Calculated density and density of states near the Fermi level of crystals of four elements

The following table holds calculated values. It gives the density and density of states near the Fermi level for 14 crystals of four elements. The calculations used r2SCAN in VASP 6.6.1. Unlike the other columns, the mean atomic mass does not come from the calculations. It is read off the formula.

```
crystal             density (g/cm³)  mean atomic mass (u)  DOS within 0.2 eV of the Fermi level (states/eV per atom)
TiTaW5Mo (R3m)               16.034                   155                                                       0.55
La2InAgSb4 (P-4m2)            7.270                   123                                                       0.36
PdPtSiGe (P2_1/m)            10.655                   101                                                       0.26
NiPt3Si3Ge (Pm)              11.329                   100                                                       0.25
Ta2WMoP4 (Pmm2)              10.526                    96                                                       0.43
RbWAs2F (P4/mmm)              6.736                    88                                                       0.55
ZrHf4CN4 (Imm2)              12.291                    87                                                       0.28
Ti2TaWSi4 (Pmm2)              7.958                    72                                                       0.43
HfVMo2N4 (Pmm2)               9.921                    60                                                       0.31
Ti3MoSi2Ge2 (Pmm2)            5.956                    55                                                       0.46
Zr5AlSiC3 (R3m)               5.647                    55                                                       0.32
NbSi3Ge2C2 (Cmm2)             4.618                    43                                                       0.39
K2TeBrF6 (Fm-3m)              2.812                    40                                                       0.38
YScTi2O6 (P3m1)               4.824                    33                                                       0.37
```

TiTaW5Mo has the highest density in the table, at 16.034 g/cm³. K2TeBrF6 has the lowest, at 2.812 g/cm³. The table shows a tendency. The mean atomic mass mostly grows with the density. ZrHf4CN4 and La2InAgSb4 form an exception. ZrHf4CN4 has the higher density of the two, with 12.291 g/cm³ against 7.270 g/cm³. Its mean atomic mass, however, is lower, with 87 u against 123 u. La2InAgSb4 is less dense than ZrHf4CN4, although its atoms are heavier. The reason is the space they occupy. The volume per atom of La2InAgSb4 is 28.2 Å³, against 11.8 Å³ for ZrHf4CN4. Since density is mean atomic mass over volume per atom, this explains the difference.